### A look at the formation energy, maximum zone-centre phonon frequency without LO shift and volume per atom of crystals of space group P3m1

The table below lists the formation energy, maximum zone-centre phonon frequency without LO shift and volume per atom of 11 crystals of space group P3m1. I calculated all values with SevenNet-l3i5 in SevenNet.

| crystal | formation energy (eV/atom) | max. phonon at Γ, no LO shift (cm⁻¹) | volume per atom (Å³) |
|---|---|---|---|
| TiTaSnC | 0.4802 | 703.66 | 18.455 |
| Zn2CdHg3O6 | −0.6754 | 511.38 | 16.108 |
| Cu7Ag2Sn2Sb | 0.0747 | 167.38 | 15.853 |
| MgZnCd2Te4 | −0.5612 | 231.67 | 34.290 |
| ZrTaC | −0.6084 | 574.89 | 15.621 |
| TaCrRu2N4 | −0.0576 | 680.74 | 10.263 |
| MgCd2Hg3S6 | −0.5112 | 325.05 | 26.146 |
| TiTaC | −0.6678 | 640.78 | 13.701 |
| Cu4SiGeO8 | −1.0927 | 808.31 | 10.983 |
| Zn2Sn2SeS3 | −0.4812 | 273.65 | 27.243 |
| Ge2Pb5C3 | 1.0491 | 516.12 | 24.044 |

Crystals with a larger volume per atom mostly turn out to have a lower maximum zone-centre phonon frequency without LO shift. The tendency does not hold for TiTaSnC compared with ZrTaC. Although the volume per atom of TiTaSnC is larger (18.455 Å³ against 15.621 Å³), its maximum zone-centre phonon frequency without LO shift, 703.66 cm⁻¹, is higher than the 574.89 cm⁻¹ of ZrTaC. If I separate the 4 crystals that contain tantalum from the others, their mean maximum zone-centre phonon frequency without LO shift comes to 650.02 cm⁻¹, compared with 404.79 cm⁻¹.